Here I have collected defect formation energy and density of states near the Fermi level for 10 point defects in crystals that contain carbon. All values were calculated with PBEsol, using GPAW.

| crystal | crystal structure | defect | defect formation energy (eV) | DOS within 0.4 eV of the Fermi level (states/eV per atom) |
|---|---|---|---|---|
| ScTaC2 | P6_3/mmc | Sc-on-Ta antisite, cell of 32 atoms | 1.209 | 0.22 |
| Ta2VC3 | I4/mmm | C vacancy (next to 5 Ta and 1 V), cell of 29 atoms | 0.470 | 0.46 |
| SiC | I4/mmm | Si vacancy, +2% biaxial strain in the (001) plane, cell of 31 atoms | 2.461 | 0.25 |
| Si3Ge2C | P3m1 | C-on-Ge antisite (site 2 of 2), cell of 24 atoms | 0.415 | 0.14 |
| HfTiC2 | R-3m | Hf vacancy, cell of 27 atoms | 9.137 | 0.28 |
| LaYB4C4 | P4/m | La-on-Y antisite, cell of 40 atoms | 0.145 | 0.18 |
| Hf2TiC3 | P-3m1 | C interstitial, cell of 25 atoms | 2.776 | 0.20 |
| TaVC | P3m1 | Ta-on-V antisite, cell of 27 atoms | −0.126 | 0.49 |
| TaC | rock salt | Ta vacancy, cell of 31 atoms | 3.282 | 0.31 |
| TaNbC2 | P-6m2 | Nb vacancy, cell of 31 atoms | 4.982 | 0.34 |

There is no clear link between defect formation energy and density of states near the Fermi level in this set. For the 5 entries that contain tantalum, the mean density of states near the Fermi level is 0.36 states/eV per atom. The remaining entries give 0.21 states/eV per atom. The Ta-on-V antisite in TaVC has the highest density of states near the Fermi level here, at 0.49 states/eV per atom, and the C-on-Ge antisite in Si3Ge2C the lowest, at 0.14 states/eV per atom. For the defect energies, the defects are neutral and the pure elements serve as the source and sink of atoms.